**Table of degree of spin polarisation near the Fermi level and maximum atomic spin moment for crystals that contain palladium**

Here we look at 11 crystals that contain palladium. Their degree of spin polarisation near the Fermi level and maximum atomic spin moment were calculated with PBEsol in SIESTA 5.4.2 and are given in the table. The column with the mean atomic mass needs no calculation, since the formula fixes it.

| crystal | structure | mean atomic mass (u) | degree of spin polarisation (%) | max. spin moment of an atom (μB) |
|---|---|---|---|---|
| MnNiPdPt | Pmmm | 104 | 1.59 | 3.478 |
| Fe3Pd4Pt | P4/mmm | 99 | 57.03 | 3.067 |
| Mn3PdN | Pm-3m | 57 | 20.27 | 2.912 |
| FeCoPd | P-3m1 | 74 | 65.51 | 2.903 |
| FeCoPd | I4mm | 74 | 69.56 | 2.852 |
| Fe2Pd | CdI2 type | 73 | 73.22 | 2.762 |
| Fe2NiPd | P3m1 | 69 | 63.79 | 2.724 |
| CoPd | Cmmm | 83 | 73.10 | 1.876 |
| Co3Ni2Pd3 | Pmm2 | 77 | 77.13 | 1.865 |
| Co5Pd2 | C2/m | 73 | 71.22 | 1.780 |
| Co2NiPd | P2_1/m | 71 | 67.24 | 1.739 |

As a rule of thumb for this table, the degree of spin polarisation near the Fermi level is lower in crystals whose maximum atomic spin moment is larger. The tendency does not hold everywhere. Compare Fe2Pd and Co2NiPd: the maximum atomic spin moment is 2.762 μB for Fe2Pd and 1.739 μB for Co2NiPd, while the degree of spin polarisation near the Fermi level is 73.22 % for Fe2Pd and 67.24 % for Co2NiPd, so the degree of spin polarisation near the Fermi level of Fe2Pd is higher. Likewise, FeCoPd (I4mm) has a larger maximum atomic spin moment than Fe2NiPd (2.852 μB and 2.724 μB, respectively), while its degree of spin polarisation near the Fermi level is higher (69.56 % against 63.79 %). Compare Mn3PdN and FeCoPd (P-3m1). Their maximum atomic spin moments are close, at 2.912 μB and 2.903 μB, while the degree of spin polarisation near the Fermi level is 20.27 % for Mn3PdN and 65.51 % for FeCoPd (P-3m1). The degree of spin polarisation near the Fermi level spans from 1.59 % for MnNiPdPt to 77.13 % for Co3Ni2Pd3. If we split the table, the 6 crystals that contain cobalt come to a mean degree of spin polarisation near the Fermi level of 70.63 %, compared with 43.18 % for the others.